Ionisation energy and band gap for a set of films with (001) faces

The following values of ionisation energy and band gap were calculated for 19 films with (001) faces with HSE06@PBE, using GPAW. All structures were relaxed with r2SCAN before these calculations.

| crystal | crystal structure | film | ionisation energy (eV) | band gap (eV) |
|---|---|---|---|---|
| YN(001) | rock salt | 14.6 Å | 3.944 | 1.33 |
| Si(001) | diamond | 8.2 Å, H-capped | 5.509 | 2.15 |
| InI(001) | Cmcm | 9.3 Å | 5.616 | 2.33 |
| InCl(001) | Cmcm | 11.3 Å | 5.455 | 2.35 |
| KNaTe(001) | Pnma | 18.5 Å | 4.037 | 2.57 |
| AlGaS3(001) | C2/m | 20.3 Å | 7.232 | 2.65 |
| BaO(001) | rock salt | 5.5 Å | 4.130 | 3.11 |
| Na3SbS4(001) | I-43m | 7.1 Å | 7.159 | 3.31 |
| AgReO4(001) | I4_1/a | 5.7 Å | 8.405 | 3.73 |
| SrH2(001) | Pnma | 10.8 Å | 5.052 | 4.03 |
| CsK2I3(001) | – | 12 Å, K at the surface | 6.355 | 4.44 |
| MgHf2O5(001) | Cmcm | 10.4 Å | 6.657 | 5.16 |
| PbF2(001) | Pnma | 15.3 Å | 7.301 | 5.62 |
| RbCl(001) | rock salt | 13.4 Å | 7.024 | 6.01 |
| YNbO4(001) | P2/c | 5.3 Å | 8.445 | 6.04 |
| SrWO4(001) | I4_1/a | 5.9 Å | 8.263 | 6.34 |
| CaZnF4(001) | I4_1/a | 11.0 Å | 10.298 | 7.49 |
| MgF2(001) | rutile | 6.0 Å | 10.083 | 8.44 |
| NaBF4(001) | Cmcm | 3.5 Å | 10.953 | 9.64 |

In most cases, a larger band gap goes with a higher ionisation energy. RbCl(001) and AgReO4(001) run against this tendency: RbCl(001) has the larger band gap (6.01 eV against 3.73 eV), yet its ionisation energy is lower (7.024 eV against 8.405 eV).

NaBF4(001) shows the highest ionisation energy, 10.953 eV, while YN(001) shows the lowest ionisation energy, 3.944 eV. Averaged over the 4 crystals that contain fluorine, the ionisation energy is 9.659 eV, against 6.219 eV for the rest.